This table collects mBJ results for the effective hole mass and effective electron mass of 12 crystals that contain tin. I performed the calculations with VASP 6.6.1. The structures used here had been relaxed beforehand with PBE, a different method. The mean atomic mass is taken from the formula of each crystal and does not come from the computations.

| crystal | mean atomic mass (u) | hole mass (mₑ) | electron mass (mₑ) |
|---|---|---|---|
| SiGeSn2O8 (Pm) | 38.8 | 2.1 | 0.29 |
| Zn2GeSnO6 (R3) | 41.8 | 2.8 | 0.31 |
| Si2GeSnO8 (Pmmm) | 31.3 | 1.9 | 0.35 |
| MgZnSnO4 (Pmc2_1) | 38.9 | 4.9 | 0.38 |
| HfCd2SnO6 (R3) | 61.8 | 1.8 | 0.39 |
| Al2Ga2SnO8 (C2/m) | 33.9 | 3.2 | 0.43 |
| Hf4SiGeSn2O16 (P-4m2) | 54.5 | 1.8 | 0.60 |
| La2SnPbO6 (R-3) | 70.0 | 2.1 | 0.81 |
| ZrHf2SnO8 (Cmmm) | 57.9 | 2.2 | 0.86 |
| Li2WSnO6 (R3) | 41.2 | 4.1 | 0.86 |
| TiSi2SnO8 (Pmmm) | 29.2 | 2.1 | 1.12 |
| Sr3Ti2SnO9 (P-3m1) | 41.4 | 1.4 | 1.71 |

Sorting the crystals by effective hole mass reveals no clear pattern in the effective electron mass. The 4 crystals that contain germanium have a mean effective electron mass of 0.39 mₑ, against 0.82 mₑ for the rest.

Some of these crystals exist only on paper, and calculations like mine do not show whether all of them can be made.